The table lists the mean nearest-neighbour distance and surface energy of 12 films that contain calcium, calculated with PET-MAD-S 1.6+D3(BJ) in UPET.

| crystal | crystal structure | film | mean nearest-neighbour distance (Å) | surface energy (J/m²) |
|---|---|---|---|---|
| CaC2(010) | C2/c | 6.1 Å | 1.66 | 1.1 |
| CaLiP(10-10) | P-62m | 6.0 Å | 2.63 | 1.3 |
| Ca2PbF6(10-10) | P-3m1 | 10.3 Å | 2.28 | 0.8 |
| CaF2(010) | Pnma | 7.3 Å | 2.24 | 0.9 |
| Ca2NCl(11-20) | P-3m1 | 5.4 Å | 2.36 | 1.2 |
| SrCaSbI(110) | P4/mmm | 13.2 Å | 3.17 | 0.4 |
| Sr2CaF6(11-20) | P-3m1 | 5.9 Å | 2.36 | 0.8 |
| CaS(001) | rock salt | 8.5 Å | 2.81 | 0.7 |
| SrCa2F6(110) | Immm | 13.0 Å | 2.36 | 0.6 |
| CaSeO3(110) | Pnma | 5.2 Å | 1.80 | 0.5 |
| CaGa2P2(11-20) | P6_3/mmc | 3.9 Å | 2.38 | 0.9 |
| CaAgP(10-10) | P-62m | 6.0 Å | 2.65 | 1.4 |

Comparing the mean nearest-neighbour distance with the surface energy for these crystals gives no clear relation.